**Point defects in crystals that contain germanium: distance to the site's neighbours and change in volume per atom**

What this table holds is the distance to the site's neighbours and change in volume per atom of 16 point defects in crystals that contain germanium. None of it is measured: every value comes from LDA calculations run in SIESTA.

<table>
<tr><th>crystal</th><th>crystal structure</th><th>defect</th><th>mean distance to neighbours (Å)</th><th>change in volume (%)</th></tr>
<tr><td>HgGeSb2</td><td>R3m</td><td>12.5% Si</td><td>2.501</td><td>−4.846</td></tr>
<tr><td>Ge2Sb2Te5</td><td>P-3m1</td><td>20% Cl</td><td>2.905</td><td>−2.601</td></tr>
<tr><td>GeSn3O8</td><td>Immm</td><td>Ga-doped, cell of 24 atoms</td><td>1.995</td><td>−1.982</td></tr>
<tr><td>Si5Ge4Sn3</td><td>P3m1</td><td>11.1% Ga</td><td>2.430</td><td>−1.523</td></tr>
<tr><td>GeSb2Se4</td><td>R3m</td><td>As-doped, cell of 28 atoms</td><td>2.911</td><td>−1.048</td></tr>
<tr><td>GeSb2Te4</td><td>R3m</td><td>Se-doped, cell of 28 atoms</td><td>2.831</td><td>−0.901</td></tr>
<tr><td>Ge3Sn</td><td>P-6m2</td><td>12.5% In</td><td>2.613</td><td>−0.148</td></tr>
<tr><td>GeSn</td><td>zinc blende</td><td>6.25% In</td><td>2.608</td><td>−0.115</td></tr>
<tr><td>Si4Ge7Sn</td><td>P3m1</td><td>6.25% P</td><td>2.494</td><td>0.040</td></tr>
<tr><td>Si2GeSn</td><td>Pmm2</td><td>Ga-doped, −2.4% biaxial strain in the (001) plane, cell of 32 atoms</td><td>2.474</td><td>0.328</td></tr>
<tr><td>Ca2Cd6SiGe</td><td>P4mm</td><td>8.33% In</td><td>2.924</td><td>0.759</td></tr>
<tr><td>Ge7Sn3</td><td>Cm</td><td>11.1% Sb</td><td>2.738</td><td>0.906</td></tr>
<tr><td>SiGe2Sn</td><td>R3m</td><td>25% Bi</td><td>2.724</td><td>2.296</td></tr>
<tr><td>Sc2GeSb2Se7</td><td>P-3m1</td><td>14.3% I</td><td>3.343</td><td>3.034</td></tr>
<tr><td>SiGe2C</td><td>R3m</td><td>14.3% S</td><td>2.213</td><td>5.202</td></tr>
<tr><td>Si3Ge5</td><td>P3m1</td><td>16.7% Sb</td><td>2.678</td><td>5.331</td></tr>
</table>

Of all the crystals here, the distance to the site's neighbours is largest for Sc2GeSb2Se7 with 14.3% I (3.343 Å) and smallest for Ga-doped GeSn3O8 (1.995 Å). If you try to line up the distances to the site's neighbours against the changes in volume per atom, no clear pattern comes out for these crystals.